# Young's modulus and elastic constant C11 for a set of crystals that contain indium

Here we compare 14 crystals that contain indium. For each one the table gives the Young's modulus and elastic constant C11. The values come from SevenNet-0+D3(BJ) calculations in SevenNet.

```json
[
  {"crystal": "AlGaIn2Se6", "structure": "P-6m2", "Young's modulus (GPa)": 20.45, "C11 (GPa)": 70},
  {"crystal": "BaInAs", "structure": "P3m1", "Young's modulus (GPa)": 22.84, "C11 (GPa)": 45},
  {"crystal": "In2BiSb", "structure": "P-4m2", "Young's modulus (GPa)": 28.75, "C11 (GPa)": 53},
  {"crystal": "AlIn6Sb7", "structure": "R3", "Young's modulus (GPa)": 31.86, "C11 (GPa)": 60},
  {"crystal": "GaInSe2", "structure": "P-6m2", "Young's modulus (GPa)": 37.09, "C11 (GPa)": 71},
  {"crystal": "GaInS2", "structure": "P-6m2", "Young's modulus (GPa)": 44.59, "C11 (GPa)": 82},
  {"crystal": "AlGaIn2S6", "structure": "P-6m2", "Young's modulus (GPa)": 50.92, "C11 (GPa)": 92},
  {"crystal": "LiInO2", "structure": "P4_12_12", "Young's modulus (GPa)": 58.83, "C11 (GPa)": 81},
  {"crystal": "Al2GaInS6", "structure": "R3", "Young's modulus (GPa)": 89.95, "C11 (GPa)": 147},
  {"crystal": "AlInCu2O4", "structure": "P-3m1", "Young's modulus (GPa)": 102.77, "C11 (GPa)": 173},
  {"crystal": "In2CdO4", "structure": "spinel", "Young's modulus (GPa)": 105.89, "C11 (GPa)": 168},
  {"crystal": "In3BiO6", "structure": "R3", "Young's modulus (GPa)": 125.84, "C11 (GPa)": 232},
  {"crystal": "AlInO3", "structure": "R3c", "Young's modulus (GPa)": 222.81, "C11 (GPa)": 343},
  {"crystal": "ScInN2", "structure": "I4_1/amd", "Young's modulus (GPa)": 237.06, "C11 (GPa)": 293}
]
```

The elastic constant C11 of AlInO3 is 343 GPa. This is the highest value here. The lowest value belongs to BaInAs, at 45 GPa. The elastic constant C11 and the Young's modulus tend to rise together. A higher elastic constant C11 usually goes with a higher Young's modulus. An exception is AlGaIn2Se6 against In2BiSb. Its elastic constant C11 is higher (70 GPa against 53 GPa), yet its Young's modulus is lower (20.45 GPa against 28.75 GPa).